The table lists volume per atom and band gap for 10 crystals of space group Fm-3m. All values were calculated with PBEsol in SIESTA.

```
crystal    volume per atom (Å³)  band gap (eV)
LaI3                     33.082          1.086
Sr2FeH6                  11.032          1.126
TlPb3                    30.504          0.000
Mg2CuAuF6                11.980          0.000
Ba2TiTaO6                13.070          0.000
Rb2PdBr6                 30.505          0.191
Ba2CaWO6                 14.694          2.705
Li3Ge                    14.899          0.000
K2CuSbI6                 38.987          0.000
Na2InAgF6                17.044          0.902
```

There is no clear link between band gap and volume per atom here.